# Volume per atom and effective hole mass for crystals that contain lithium

This table collects calculated volume per atom and effective hole mass for 11 crystals that contain lithium, obtained with PBEsol as implemented in Quantum ESPRESSO 7.5.

| crystal | volume per atom (Å³) | hole mass (mₑ) |
|---|---|---|
| LiAg3Cl4 (Pm-3m) | 19.7 | 0.7 |
| Li3As (P6/mmm) | 21.3 | 0.6 |
| CaLi4N2 (I4_1/amd) | 12.6 | 3.3 |
| LiPbBr3 (cubic perovskite) | 39.5 | 0.1 |
| Li5PO (F-43m) | 14.3 | 0.3 |
| LiCl (rock salt) | 16.2 | 1.1 |
| LiFeS2O8 (C2/m) | 11.5 | 1.7 |
| KLiTaNbO6 (R3) | 12.4 | 1.6 |
| K3LiI4 (Pm-3m) | 39.3 | 0.9 |
| Li2CuCl3 (P-3m1) | 16.0 | 2.4 |
| LiGaO2 (P4_12_12) | 11.2 | 1.7 |

Where the volume per atom is larger, the effective hole mass is in most cases smaller. One case against the tendency: K3LiI4, with a larger volume per atom than Li5PO (39.3 Å³ against 14.3 Å³), has an effective hole mass of 0.9 mₑ, which is larger than the 0.3 mₑ of Li5PO. For effective hole mass, the extremes are CaLi4N2 with 3.3 mₑ and LiPbBr3 with 0.1 mₑ.